### Calculated maximum shift of a host atom and outward shift of the neighbours for cadmium vacancies

The maximum shift of a host atom and outward shift of the neighbours in the following table were computed in the unnamed code with PBEsol, for 13 cadmium vacancies.

```
crystal       crystal structure                                                defect  max. shift of a host atom (Å)  mean outward shift of neighbours (Å)
CdPbAs2                   I-42d                          Cd vacancy, cell of 31 atoms                            0.5                                 -0.48
Ga2CdTe4                    I-4                          Cd vacancy, cell of 34 atoms                            0.4                                 -0.38
ZnCdTe2                   P-4m2                          Cd vacancy, cell of 31 atoms                            0.3                                 -0.29
Cd4HgTe4Se                 Imm2  Cd vacancy (next to 1 Se and 3 Te), cell of 29 atoms                            0.3                                 -0.28
MgZnCd2Te3Se                 P1            Cd vacancy (site 1 of 2), cell of 31 atoms                            0.3                                 -0.21
Zn2Cd2HgS5                  R3m            Cd vacancy (site 2 of 2), cell of 29 atoms                            0.2                                 -0.18
Cd4Se3S                      Cm            Cd vacancy (site 1 of 4), cell of 31 atoms                            0.2                                 -0.15
Cd6Se5S                      R3            Cd vacancy (site 4 of 4), cell of 23 atoms                            0.2                                 -0.14
CdHgS2                      R3m                          Cd vacancy, cell of 27 atoms                            0.2                                 -0.14
Zn2Cd2SeS3                  R3m            Cd vacancy (site 1 of 2), cell of 31 atoms                            0.2                                 -0.13
Cd2AsP3                      C2                          Cd vacancy, cell of 23 atoms                            0.1                                 -0.01
SrCaCd4P4                  C2/m            Cd vacancy (site 1 of 2), cell of 29 atoms                            0.2                                  0.00
CdSiSnO5                   C2/c                          Cd vacancy, cell of 47 atoms                            0.3                                  0.10
```

Of all the crystals here, the Cd vacancy in CdSiSnO5 has the largest outward shift of the neighbours (0.10 Å), while the Cd vacancy in CdPbAs2 has the smallest (-0.48 Å). As a rule, a larger outward shift of the neighbours goes with a smaller maximum shift of a host atom in this table, with some exceptions. The Cd vacancy in CdSiSnO5 and the Cd vacancy in Zn2Cd2HgS5 go against this. The outward shift of the neighbours of the Cd vacancy in CdSiSnO5 is larger (0.10 Å against -0.18 Å), but its maximum shift of a host atom is larger than that of the Cd vacancy in Zn2Cd2HgS5 (0.3 Å against 0.2 Å).